### Gallium-doped crystals that contain cadmium: distance to the site's neighbours, change in volume per atom and substitution energy

The distance to the site's neighbours, change in volume per atom and substitution energy tabulated here were calculated for 10 gallium-doped crystals that contain cadmium. The calculations used PBEsol and were run in Quantum ESPRESSO.

| crystal | crystal structure | defect | mean distance to neighbours (Å) | change in volume (%) | substitution energy (eV) |
|---|---|---|---|---|---|
| Zn3CdO4 | P3m1 | Ga-doped, cell of 32 atoms | 1.8951 | 0.41 | −0.8 |
| ZnCdSn2O6 | R3 | Ga-doped, cell of 40 atoms | 2.0311 | −1.48 | 1.5 |
| TiCdAg2O4 | P-3m1 | Ga-doped, cell of 32 atoms | 2.0407 | −0.16 | 2.8 |
| CdHgS2 | R3m | Ga-doped, cell of 28 atoms | 2.3216 | −0.45 | 0.2 |
| Cd2HgSeS2 | P3m1 | Ga-doped, cell of 24 atoms | 2.4217 | −0.43 | 0.2 |
| Zn3Cd3TeS5 | P3m1 | Ga-doped, cell of 36 atoms | 2.4309 | 1.38 | 1.2 |
| CdAs2 | I4_122 | Ga-doped, cell of 24 atoms | 2.6048 | −0.80 | 0.2 |
| KCdSb | P4/nmm | Ga-doped, cell of 24 atoms | 2.8526 | 0.23 | 0.2 |
| Cd | hcp | Ga-doped, cell of 36 atoms | 3.1049 | −0.05 | 0.3 |
| Na2CdPb | F-43m | Ga-doped, cell of 32 atoms | 3.1637 | −0.12 | 0.5 |

There is no evident trend linking the change in volume per atom to the substitution energy across these entries. Of the crystals listed, Ga-doped TiCdAg2O4 has the highest substitution energy, at 2.8 eV, and Ga-doped Zn3CdO4 the lowest substitution energy, at −0.8 eV.

All defects are taken as neutral, with energies referred to exchange of atoms with the pure elements.